For this table we took 12 crystals that contain gallium and ran PBE calculations in VASP 6.6.1 to get their estimated Vickers hardness and electronic permittivity. Unlike the other columns, the mean atomic mass needed no calculation, since the formula fixed it.

```
crystal	estimated Vickers hardness (GPa)	electronic relative permittivity	mean atomic mass (u)
GaAlN2 (Pmn2_1)	17.0	5.163	31.18
Al2GaAs2P (I-4m2)	6.4	10.289	50.75
Al5GaN6 (P31m)	17.9	4.739	24.06
AlGa2P3 (P3m1)	7.5	9.758	43.23
Al5GaAs3P3 (Pmm2)	6.6	9.298	43.53
Ga3BP4 (P-43m)	9.5	11.021	42.98
AlGa2N3 (P3m1)	16.3	5.486	34.74
Al3Ga2InP6 (Cm)	6.8	9.383	43.42
GaAlP2 (R3m)	7.4	9.341	39.66
Al3GaP4 (P-43m)	7.3	8.738	34.32
GaP (zinc blende)	7.7	10.640	50.35
GaN (wurtzite)	15.8	6.002	41.87
```

There was a rough trend the other way round: a higher mean atomic mass tended to come with a lower estimated Vickers hardness. Take Ga3BP4 and Al3GaP4. Ga3BP4 had a higher mean atomic mass (42.98 u vs. 34.32 u) but a higher estimated Vickers hardness (9.5 GPa vs. 7.3 GPa), which went against the trend. Among the 8 crystals that contain phosphorus, the average estimated Vickers hardness was 7.4 GPa, against 16.8 GPa among all the others.